The table lists the band gaps of 12 crystals that contain gallium, calculated with HSE06+D3(BJ) in VASP. These calculations were performed on structures previously relaxed with PBEsol. Unlike the other columns, the mean atomic mass was derived from the chemical formula rather than from the calculations.

| crystal | structure | mean atomic mass (u) | band gap (eV) |
|---|---|---|---|
| GaAlP2 | P-4m2 | 39.66 | 2.277 |
| Ga2InN3 | P-3m1 | 49.38 | 1.710 |
| GaAl3As4 | P-43m | 56.29 | 1.916 |
| Ga3AsP2 | Cmc2_1 | 57.67 | 1.980 |
| Al2GaIn2As2P3 | Pm | 59.61 | 1.548 |
| Al3GaSbAs3 | Ima2 | 62.15 | 1.298 |
| Ga3Sb3As4P2 | Cm | 78.01 | 0.000 |
| AlGaIn2SbAs3 | Pmm2 | 84.11 | 0.951 |
| GaIn2As3 | Cc | 87.35 | 0.706 |
| Al2GaIn3Sb3As3 | Cm | 88.18 | 0.000 |
| AlGa2InSb4 | P3m1 | 96.04 | 0.593 |
| Al2GaIn3Sb6 | Cm | 99.89 | 0.830 |

On the whole, the mean atomic mass and the band gap moved in opposite directions: crystals whose mean atomic mass was higher mostly had a smaller band gap. The trend was broken by Al2GaIn3Sb6 and Ga3Sb3As4P2: although the mean atomic mass was higher for Al2GaIn3Sb6 (99.89 u) than for Ga3Sb3As4P2 (78.01 u), the band gap of Al2GaIn3Sb6 was larger, at 0.830 eV against 0.000 eV.